Below are 8 crystals of space group P321. For each one the effective electron mass and formation energy were calculated with r2SCAN, using GPAW.

| crystal | electron mass (mₑ) | formation energy (eV/atom) |
|---|---|---|
| Si3SnC2 | 0.40 | 0.32 |
| SnCO4 | 0.39 | -0.79 |
| SiCO4 | 0.64 | -1.70 |
| SnSiO4 | 0.53 | -2.14 |
| SiGeO4 | 0.57 | -2.29 |
| HfGeO4 | 0.62 | -2.50 |
| TiSiO4 | 2.43 | -3.02 |
| HfSiO4 | 0.67 | -3.11 |

Of all the crystals, Si3SnC2 has the highest formation energy. It is 0.32 eV/atom. At the other end stands HfSiO4, with -3.11 eV/atom. Sort the crystals by formation energy. The effective electron mass then mostly falls. So a higher formation energy tends to mean a smaller effective electron mass.

SiCO4 has a higher formation energy than SiGeO4 (-1.70 eV/atom against -2.29 eV/atom). Yet its effective electron mass is larger: 0.64 mₑ against 0.57 mₑ. 3 crystals in the table contain carbon. Their mean formation energy is -0.72 eV/atom. The other crystals have a mean formation energy of -2.61 eV/atom.